# Table of calculated surface energy and mean nearest-neighbour distance: films with (10-11) faces

Listed below are the surface energy and mean nearest-neighbour distance of 7 films with (10-11) faces, as calculated with SevenNet-l3i5 in SevenNet.

```
crystal          crystal structure    film  surface energy (J/m²)  mean nearest-neighbour distance (Å)
ZnGeO3(10-11)                  R-3   8.2 Å                   1.13                               1.8409
AlB2(10-11)                 P6/mmm  14.2 Å                   1.28                               1.9033
FeNi(10-11)                   R-3m   4.3 Å                   1.49                               2.3843
Al4Co(10-11)                  R-3m   4.9 Å                   1.13                               2.4895
PtTe(10-11)                   R-3m  13.5 Å                   0.72                               2.5945
SrAl2Si2(10-11)              P-3m1  13.0 Å                   0.60                               2.6359
Ti(10-11)                   P6/mmm  15.9 Å                   0.92                               2.6777
```

Crystals with a higher surface energy tend to have a smaller mean nearest-neighbour distance. An exception to this tendency is provided by FeNi(10-11) and ZnGeO3(10-11): FeNi(10-11) has the higher surface energy of the two (1.49 J/m² against 1.13 J/m²), yet its mean nearest-neighbour distance (2.3843 Å) is larger than that of ZnGeO3(10-11) (1.8409 Å). The highest surface energy in the table is found for FeNi(10-11) (1.49 J/m²), and the lowest surface energy for SrAl2Si2(10-11) (0.60 J/m²).